# Fermi velocity and density for a set of crystals of space group I4/mmm

Each row gives one of 8 crystals of space group I4/mmm. The columns hold the Fermi velocity and density, as calculated with PBE in VASP.

```
crystal  mean Fermi velocity (×10⁵ m/s)  density (g/cm³)
MnNi2Pd                             2.0            9.083
CdHg2                              10.7           10.873
WN                                  3.6           13.360
ZrCd2                               5.4            8.077
HgBi3                               9.6           11.294
Ag3W                                2.2           12.363
Mn3Al                               2.6            6.343
CaCu2                               5.9            4.979
```

In this set, the density does not follow the Fermi velocity in any clear way. The Fermi velocity ranges from 2.0 ×10⁵ m/s for MnNi2Pd to 10.7 ×10⁵ m/s for CdHg2.